## Calculated mean nearest-neighbour distance and band gap for crystals that contain lithium

Calculated mean nearest-neighbour distance and band gap for 12 crystals that contain lithium. Method r2SCAN, program VASP.

```
crystal                mean nearest-neighbour distance (Å)  band gap (eV)
LiNO2 (Imm2)                                         1.496           2.42
Li8SiSnO8 (Amm2)                                     1.840           4.09
LiTaO3 (R3c)                                         1.942           4.29
Li3Fe3PtO8 (R-3m)                                    2.057           0.60
NaLiTa2O6 (P4/mmm)                                   2.134           2.79
LiScS2 (P3m1)                                        2.446           2.26
Li2SeS (P6_3mc)                                      2.463           0.84
LiAlSi (half-Heusler)                                2.559           0.30
LiGa2Rh (Heusler)                                    2.601           0.00
Li2BiSbS4 (P4/mmm)                                   2.675           0.00
Li3Ag3Sn2 (R3m)                                      2.823           0.00
LiLu2Pt (Heusler)                                    2.967           0.00
```

Range of mean nearest-neighbour distance: from 1.496 Å for LiNO2 to 2.967 Å for LiLu2Pt. Crystals with a larger mean nearest-neighbour distance mostly have a smaller band gap. LiTaO3 vs LiNO2: the mean nearest-neighbour distance of LiTaO3 is larger (1.942 Å vs 1.496 Å), its band gap larger (4.29 eV vs 2.42 eV). Contrary to the trend. Another exception: the mean nearest-neighbour distance of LiScS2 is larger than that of Li3Fe3PtO8 (2.446 Å vs. 2.057 Å), yet the band gap of LiScS2 is larger (2.26 eV vs. 0.60 eV).